# Calculated work function and density of states near the Fermi level of films that contain ruthenium

The values below are calculated, not measured. They give the work function and density of states near the Fermi level of 8 films that contain ruthenium, from LDA runs in SIESTA 5.4.2. The structures used here come from an earlier relaxation with r2SCAN.

| crystal | crystal structure | film | work function (eV) | DOS within 0.2 eV of the Fermi level (states/eV per atom) |
|---|---|---|---|---|
| AgRu(11-20) | R-3m | 5.4 Å | 4.594 | 1.516 |
| PtRu3(100) | Imm2 | 8.1 Å | 4.919 | 1.463 |
| TiAlRu2(110) | P4/mmm | 4.3 Å | 4.576 | 1.223 |
| RuMoSi(110) | half-Heusler | 6.1 Å | 4.375 | 0.955 |
| CaRu4Sn6(001) | I-42m | 14.7 Å | 4.621 | 0.740 |
| Zn3Ru(100) | I4/mmm | 3.7 Å | 3.571 | 0.660 |
| TiNbAl2Ru(110) | I4mm | 4.3 Å | 4.105 | 0.588 |
| Al4CuRu(100) | I422 | 8.9 Å | 4.294 | 0.538 |

The density of states near the Fermi level is highest for AgRu(11-20) (1.516 states/eV per atom) and lowest for Al4CuRu(100) (0.538 states/eV per atom). As a rule, the density of states near the Fermi level is higher where the work function is larger. The rule does not always hold.

Among the departures from this tendency is CaRu4Sn6(001). Its work function of 4.621 eV exceeds the 4.576 eV of TiAlRu2(110), whereas its density of states near the Fermi level (0.740 states/eV per atom) is lower than the 1.223 states/eV per atom found for TiAlRu2(110). Compare Al4CuRu(100) with Zn3Ru(100) as well. Their work functions are 4.294 eV and 3.571 eV, so the work function of Al4CuRu(100) is larger. Their densities of states near the Fermi level are 0.538 states/eV per atom and 0.660 states/eV per atom. The density of states near the Fermi level of Al4CuRu(100) is thus lower, which again goes against the trend.